For 10 crystals that contain carbon, the following table gives the quasiparticle mass enhancement, maximum lasting d-shell moment and Sommerfeld coefficient. These values come from calculations with PBEsol+DMFT, carried out in w2dynamics 1.1.5 on the bands of Quantum ESPRESSO 7.5. Before these calculations, the crystal structures had been relaxed with a different method, namely r2SCAN. DMFT describes the paramagnet at 600 K.

```
crystal            mass enhancement  max. lasting moment of a d shell (μB)  Sommerfeld coefficient γ (mJ/(K²·mol of atoms))
Cr4BC (I422)                    1.3                                  0.221                                              2.5
TiVCN (R3m)                     1.3                                  0.188                                              1.2
V2GaC (R-3m)                    1.2                                  0.160                                              1.7
TiTaAlC (P6_3mc)                1.1                                  0.091                                              0.7
TaNbWC3 (P3m1)                  1.0                                  0.000                                              1.0
Ti2GeC (P6_3/mmc)               1.1                                  0.047                                              1.3
VC (rock salt)                  1.2                                  0.108                                              1.6
Nb2Mo2CN3 (P3m1)                1.1                                  0.069                                              0.7
TiNbAlC (P-3m1)                 1.1                                  0.078                                              0.7
V2SnC (P6_3/mmc)                1.3                                  0.219                                              2.2
```

Cr4BC stands out with a maximum lasting d-shell moment of 0.221 μB, the largest in the table, while the maximum lasting d-shell moment of TaNbWC3, at 0.000 μB, is the smallest. A general trend links the two properties, in that a larger quasiparticle mass enhancement usually comes with a larger maximum lasting d-shell moment. If we separate out the 3 crystals that contain niobium, their mean maximum lasting d-shell moment is 0.049 μB, while the others average 0.148 μB.